Calculated values of basal-plane product of resistivity and mean free path and formation energy for crystals of two elements

In the table that follows, 6 crystals of two elements are listed together with their basal-plane product of resistivity and mean free path and formation energy. These values were not measured but calculated, with rev-vdW-DF2 in VASP 6.6.1.

| crystal | basal-plane product of resistivity and mean free path (×10⁻¹⁶ Ω m²) | formation energy (eV/atom) |
|---|---|---|
| TaS2 (R-3m) | 9.6 | -1.18 |
| TaAs (WC type) | 80.4 | -0.54 |
| MnS2 (R-3m) | 21.4 | -0.67 |
| TaP (WC type) | 61.5 | -0.96 |
| CoTe2 (CdI2 type) | 11.9 | -0.22 |
| FeSe (NiAs type) | 10.2 | -0.12 |

Between the basal-plane product of resistivity and mean free path and the formation energy, no clear relation could be made out for these crystals. The largest basal-plane product of resistivity and mean free path in the table was that of TaAs, 80.4 ×10⁻¹⁶ Ω m², and the smallest was that of TaS2, 9.6 ×10⁻¹⁶ Ω m².